For 12 crystals of space group I4/mmm I calculated the minimum direct gaps with r2SCAN, running the calculations in GPAW. The results are in the table that follows. Unlike the other columns, the mean atomic mass follows from the formula alone.

```
crystal	mean atomic mass (u)	minimum direct gap (eV)
CsAgO	85.59	1.849
Na2HgSe2	80.90	1.788
InO	65.41	1.102
Na2HgS2	62.14	2.153
Sr2HfO4	59.68	4.421
Na2HgO2	55.71	2.157
KAgO	54.32	2.034
Cs2SiCl2F4	48.98	6.226
Li3ICl2	36.44	5.637
Zr2TiO6	36.26	1.906
KCu2BN2	34.17	0.956
Sc2AlN3	26.49	0.822
```

The minimum direct gap and the mean atomic mass do not appear to be related in any clear way here. The largest minimum direct gap in the table belongs to Cs2SiCl2F4, at 6.226 eV, and the smallest to Sc2AlN3, at 0.822 eV.